The volume per atom and density of 9 crystals of space group R-3m that contain indium were calculated with r2SCAN in the unnamed plane-wave code, and the results are collected in the following table. The mean atomic mass listed in the table is obtained from the formula and does not depend on the calculations.

```
crystal	mean atomic mass (u)	volume per atom (Å³)	density (g/cm³)
LiInSe2	69.9	21.677	5.36
Sc3InN4	38.2	11.690	5.43
InAlN2	42.5	10.423	6.76
In2Ag3	110.7	19.749	9.30
NbIn	103.9	20.853	8.27
MgIn3	92.2	24.309	6.30
LiIn2Ag2	90.5	19.441	7.73
InAg	111.3	20.737	8.92
InBi	161.9	29.517	9.11
```

Mean atomic mass and density are positively correlated in this set: crystals whose mean atomic mass is higher mostly have a higher density. LiInSe2 and Sc3InN4 run counter to this tendency. With 69.9 u, LiInSe2 has a higher mean atomic mass than Sc3InN4 with 38.2 u, but a lower density: 5.36 g/cm³ compared with 5.43 g/cm³. In2Ag3 and LiInSe2 mark the two ends of the density range, at 9.30 g/cm³ and 5.36 g/cm³ respectively. For the crystals that contain silver, 3 in number, the density averages 8.65 g/cm³. The others average 6.87 g/cm³.